**Computed elastic constant C33 and estimated Vickers hardness of crystals that contain nitrogen**

The table lists the elastic constant C33 and estimated Vickers hardness of 18 crystals that contain nitrogen. All values were calculated with PET-OMAD-S in UPET.

```
crystal,structure,C33 (GPa),estimated Vickers hardness (GPa)
Al3AsN2,I-4m2,177.50,8.1
AlIn2Sb2N,I-4m2,82.62,3.5
B3PN2,I-4m2,583.27,35.3
AlGa3P3N,R3m,197.58,8.2
Al2InN3,I-4m2,225.49,12.6
AlIn2N3,P3m1,295.41,9.1
Ga4SbPN2,I-42m,153.31,7.6
Ga2InN3,P3m1,326.73,11.3
Ga8SbP5N2,R3m,174.44,5.6
Ga4InN5,R3m,347.20,12.8
Ga3As2N,I-4m2,121.31,6.9
Al4As2PN,R3m,183.86,4.5
In8As4P3N,R3m,112.65,4.1
Al2AsN,P3m1,198.30,4.7
Al3PN2,I-4m2,193.28,10.3
Al2GaN3,P3m1,399.00,16.5
AlIn2AsN2,I-4m2,126.48,4.3
Ga3AsPN,P3m1,191.96,6.4
```

Of all entries, B3PN2 had the highest estimated Vickers hardness, at 35.3 GPa, and AlIn2Sb2N the lowest, at 3.5 GPa. A higher estimated Vickers hardness tended to go with a higher elastic constant C33 in this table. Al3AsN2 and Al2AsN did not fit this. The estimated Vickers hardness of Al3AsN2 was higher (8.1 GPa against 4.7 GPa), but its elastic constant C33, 177.50 GPa, was lower than the 198.30 GPa of Al2AsN. The 7 crystals that contain arsenic had a mean estimated Vickers hardness of 5.6 GPa, the others one of 12.1 GPa.